Below are 13 crystals of space group P2/m that contain nitrogen with their lattice parameter a and formation energy. All values come from PET-OMAD-S calculations run in UPET 0.3.1.

| crystal | a (Å) | formation energy (eV/atom) |
|---|---|---|
| Y6ScInN8 | 5.878 | -1.63 |
| La4H3N3 | 5.812 | -0.92 |
| YIn5N6 | 5.726 | -0.19 |
| Hf2TiN3 | 5.405 | -1.93 |
| Sc3AlN4 | 5.379 | -1.84 |
| ZrTiN2 | 5.371 | -1.92 |
| Sc4Al3InN8 | 5.364 | -1.40 |
| YGa5N6 | 5.309 | -0.40 |
| ScAlN2 | 5.238 | -1.65 |
| Al2GaInN4 | 5.217 | -0.59 |
| ZrTi7N8 | 5.207 | -1.94 |
| YAl5N6 | 5.166 | -1.31 |
| TaMo3N4 | 4.913 | -0.76 |

In this set, the formation energy does not follow the lattice parameter a in any clear way. Al2GaInN4 and ZrTi7N8 are almost equal in lattice parameter a, 5.217 Å and 5.207 Å, while the formation energy is -0.59 eV/atom for Al2GaInN4 and -1.94 eV/atom for ZrTi7N8. The lattice parameter a increases step by step down the group: YAl5N6 5.166 Å, YGa5N6 5.309 Å, YIn5N6 5.726 Å.